**Crystals of space group Pmm2: calculated densities of states near the Fermi level**

Using PBEsol as implemented in GPAW, we computed the densities of states near the Fermi level of 12 crystals of space group Pmm2. The table below summarizes these values. The calculations start from structures that had already been relaxed with PBE. The mean atomic mass in the table is not a calculated result, but follows directly from the chemical formula.

```
crystal      mean atomic mass (u)  DOS within 0.2 eV of the Fermi level (states/eV per atom)
K2TaNbS6                     54.4                                                      0.135
Si3SnPbC3                    55.8                                                      0.164
VWCN                         65.2                                                      0.143
LiInTeO                      66.3                                                      0.264
Ta3NbC4                      85.5                                                      0.850
ZrHf3Si4                     92.4                                                      0.458
In3Cu3Sb2                    97.3                                                      0.396
Ni3Ag2AuSn2                 103.3                                                      0.560
In3Ag3Sb2                   113.9                                                      0.409
CuAgSnBi                    124.8                                                      0.422
In3Au3Sb2                   147.4                                                      0.454
AgIrW2                      166.9                                                      0.677
```

The mean atomic mass and the density of states near the Fermi level largely move together, so a higher mean atomic mass mostly comes with a higher density of states near the Fermi level. The trend does not hold for CuAgSnBi and Ta3NbC4. Although the mean atomic mass of CuAgSnBi, 124.8 u, is higher than that of Ta3NbC4, 85.5 u, its density of states near the Fermi level is lower, at 0.422 states/eV per atom against 0.850 states/eV per atom. The density of states near the Fermi level grows steadily along In3Cu3Sb2 0.396 states/eV per atom, In3Ag3Sb2 0.409 states/eV per atom, In3Au3Sb2 0.454 states/eV per atom, in which only one element changes, each time to the next member down its group.